The table lists the change in volume per atom, maximum gap near the Fermi level and distance to the site's neighbours of 14 point defects in crystals that contain germanium, calculated with PBE in VASP.

| crystal | crystal structure | defect | change in volume (%) | max. gap near the Fermi level (eV) | mean distance to neighbours (Å) |
|---|---|---|---|---|---|
| GeSnTeS | R3m | Sb-doped, cell of 28 atoms | -0.260 | 0.4 | 2.661 |
| Zr3Ge3N8 | R3 | O-doped, cell of 28 atoms | 2.246 | 0.6 | 2.085 |
| TiGe2SnO6 | R3m | Nb-doped, cell of 40 atoms | 1.845 | 1.3 | 2.029 |
| GeC | zinc blende | P-doped, cell of 32 atoms | 3.550 | 1.0 | 2.287 |
| Si3Ge3N8 | Pm | C-doped, cell of 28 atoms | 1.151 | 2.1 | 1.844 |
| Si3Ge | P3m1 | As-doped, cell of 36 atoms | 0.418 | 0.3 | 2.484 |
| GeSn3O8 | Immm | Ta-doped, cell of 24 atoms | 1.034 | 0.7 | 2.014 |
| GeO2 | C2 | Ag-doped, cell of 24 atoms | -5.544 | 1.5 | 1.994 |
| Rb2GeS3 | C2/m | 5.56% N | -1.847 | 1.2 | 1.816 |
| GeSnO4 | Cmmm | Bi-doped, cell of 24 atoms | 6.910 | 0.5 | 2.190 |
| HfGeO4 | Cmmm | Bi-doped, cell of 24 atoms | 6.032 | 1.3 | 2.224 |
| Sc2GeTe4 | I-4m2 | Pb-doped, cell of 35 atoms | 2.273 | 0.4 | 3.181 |
| Si9Ge | I-4 | Bi-doped, cell of 40 atoms | 1.391 | 0.5 | 2.682 |
| Si5GeC6 | P3m1 | N-doped, cell of 48 atoms | -0.228 | 1.3 | 1.975 |

On the whole, the maximum gap near the Fermi level is smaller where the distance to the site's neighbours is larger, although the tendency is not strict. The tendency does not hold for Bi-doped HfGeO4 compared with Ta-doped GeSn3O8. With distance to the site's neighbours values of 2.224 Å and 2.014 Å, their maximum gaps near the Fermi level are 1.3 eV and 0.7 eV, so the maximum gap near the Fermi level of Bi-doped HfGeO4 is larger. The tendency is also broken by Ag-doped GeO2 and Rb2GeS3 with 5.56% N: the distance to the site's neighbours is larger for Ag-doped GeO2 (1.994 Å) than for Rb2GeS3 with 5.56% N (1.816 Å), yet the maximum gap near the Fermi level of Ag-doped GeO2, 1.5 eV, is larger than the 1.2 eV found for Rb2GeS3 with 5.56% N. Nearly equal values of the distance to the site's neighbours are found for C-doped Si3Ge3N8 and Rb2GeS3 with 5.56% N (1.844 Å, 1.816 Å), but the maximum gap near the Fermi level is clearly different (2.1 eV against 1.2 eV).